Crystals that contain gold and their calculated formation energy and volume per atom

In the table below are the formation energy and volume per atom of 10 crystals that contain gold. These values were not taken from elsewhere but calculated by us with r2SCAN in VASP. The mean atomic mass in the table is not a result of the calculations but follows directly from the formula.

```
crystal    structure  mean atomic mass (u)  formation energy (eV/atom)  volume per atom (Å³)
Au12Bi3Sb       Fmm2                194.52                      0.0539                  20.8
NaAu5         P6/mmm                167.97                     -0.2206                  20.5
Li2AuBi        F-43m                104.96                     -0.4699                  19.1
InAu2Bi3      P4/mmm                189.28                      0.1415                  25.8
AgAuSn8         P2/c                125.45                      0.0863                  25.7
Al2AgAu          P-1                 89.70                     -0.2186                  16.9
Al6AuSn       P4/mmm                 59.70                      0.0718                  17.3
Cs2LuAuI6     P4/mmm                139.92                     -1.4267                  44.8
Ca2AuN          Cmcm                 72.78                     -0.9368                  19.8
InCuAu         P-6m2                125.11                     -0.0202                  17.3
```

The largest volume per atom in the table belongs to Cs2LuAuI6 (44.8 Å³), and the smallest to Al2AgAu (16.9 Å³). The table suggests that a larger volume per atom goes, more often than not, with a higher mean atomic mass. This tendency does not hold everywhere. Cs2LuAuI6 has a larger volume per atom than Au12Bi3Sb (44.8 Å³ against 20.8 Å³), yet its mean atomic mass of 139.92 u is lower than the 194.52 u of Au12Bi3Sb. Although the volume per atom of InAu2Bi3 (25.8 Å³) is very close to that of AgAuSn8 (25.7 Å³), the two differ clearly in mean atomic mass, with 189.28 u against 125.45 u.